Gap between filled and empty levels and maximum atomic spin moment, calculated with HSE06@PBE in GPAW 26.7.0, for 10 point defects in crystals that contain potassium. Values are below. Structures were relaxed beforehand with a different method, PBEsol.

| crystal | crystal structure | defect | gap between filled and empty levels (eV) | max. spin moment of an atom (μB) |
|---|---|---|---|---|
| KMgP | Cmme | H interstitial, −4.5% biaxial strain in the (110) plane, cell of 25 atoms | 0.79 | 0.08 |
| K3SbSe4 | R3c | Cl-doped, cell of 32 atoms | 0.68 | 0.13 |
| K2PtF6 | P-3m1 | 5.56% O | 2.46 | 0.39 |
| K2SnBr6 | P2_1/c | 4.17% Se | 1.72 | 0.33 |
| KH2Br3O | Pc | Br vacancy (site 3 of 3), cell of 27 atoms | 2.03 | 0.32 |
| K5NaSb2O8 | P2 | 12.5% N | 2.66 | 0.30 |
| RbKAl2F8 | Cmmm | F interstitial, cell of 25 atoms | 3.70 | 0.45 |
| K2HgO2 | I4/mmm | Sb-doped, cell of 25 atoms | 1.28 | 0.17 |
| KMgH3 | cubic perovskite | H vacancy, cell of 39 atoms | 1.06 | 0.03 |
| K3BiO3 | P2_13 | Pb-doped, cell of 28 atoms | 1.40 | 0.13 |

Crystals with a larger gap between filled and empty levels mostly have a larger maximum atomic spin moment too. Not without exceptions. Compare K5NaSb2O8 with 12.5% N and K2SnBr6 with 4.17% Se. K5NaSb2O8 with 12.5% N has the larger gap between filled and empty levels, 2.66 eV against 1.72 eV. But its maximum atomic spin moment is smaller, 0.30 μB against 0.33 μB. The H vacancy in KMgH3 also goes against the trend when compared with Cl-doped K3SbSe4. Its gap between filled and empty levels is larger (1.06 eV vs. 0.68 eV). Yet its maximum atomic spin moment is smaller (0.03 μB vs. 0.13 μB). Maximum atomic spin moment runs from 0.03 μB for the H vacancy in KMgH3 up to 0.45 μB for the F interstitial in RbKAl2F8.